Computed bulk modulus, shear modulus, Debye temperature and mean nearest-neighbour distance for a set of crystals of space group R-3m

All entries in the table below, the bulk modulus, shear modulus, Debye temperature and mean nearest-neighbour distance of 15 crystals of space group R-3m, are results of calculations with PET-OMAD-S performed in UPET.

<table>
<tr><th>crystal</th><th>bulk modulus (GPa)</th><th>shear modulus (GPa)</th><th>elastic Debye temperature (K)</th><th>mean nearest-neighbour distance (Å)</th></tr>
<tr><td>Ti2VB6</td><td>248.54</td><td>245.97</td><td>1161</td><td>1.930</td></tr>
<tr><td>Sc2AlIn2N5</td><td>194.85</td><td>112.64</td><td>631</td><td>2.215</td></tr>
<tr><td>NbMo</td><td>198.99</td><td>42.38</td><td>280</td><td>2.706</td></tr>
<tr><td>Co4CuPt3O8</td><td>240.65</td><td>99.33</td><td>475</td><td>1.901</td></tr>
<tr><td>SiC</td><td>195.70</td><td>154.10</td><td>1051</td><td>1.744</td></tr>
<tr><td>SiGe3Sn2N8</td><td>214.05</td><td>138.79</td><td>687</td><td>1.967</td></tr>
<tr><td>RbScS2</td><td>51.26</td><td>31.89</td><td>351</td><td>2.754</td></tr>
<tr><td>Zn4C3</td><td>130.20</td><td>22.29</td><td>287</td><td>2.018</td></tr>
<tr><td>HfCu</td><td>106.47</td><td>29.54</td><td>207</td><td>2.764</td></tr>
<tr><td>CsBiTe2</td><td>22.85</td><td>11.74</td><td>133</td><td>3.302</td></tr>
<tr><td>Sr2HN</td><td>45.35</td><td>47.10</td><td>412</td><td>2.623</td></tr>
<tr><td>ZnSiN2</td><td>258.80</td><td>121.02</td><td>736</td><td>1.984</td></tr>
<tr><td>Hf2AsC</td><td>169.48</td><td>100.30</td><td>385</td><td>2.418</td></tr>
<tr><td>RbLaO2</td><td>88.64</td><td>60.03</td><td>405</td><td>2.594</td></tr>
<tr><td>Sr2InTlCd4</td><td>36.24</td><td>9.09</td><td>124</td><td>3.202</td></tr>
</table>

The shear modulus spans a range from 9.09 GPa for Sr2InTlCd4 to 245.97 GPa for Ti2VB6. On the whole, the Debye temperature is higher in crystals whose shear modulus is higher, although not in every case.

Compare Hf2AsC with Sr2HN. Although Hf2AsC has the higher shear modulus (100.30 GPa versus 47.10 GPa), its Debye temperature of 385 K is lower than that of Sr2HN, which is 412 K. The 3 crystals that contain silicon have a mean shear modulus of 137.97 GPa, the others one of 67.69 GPa.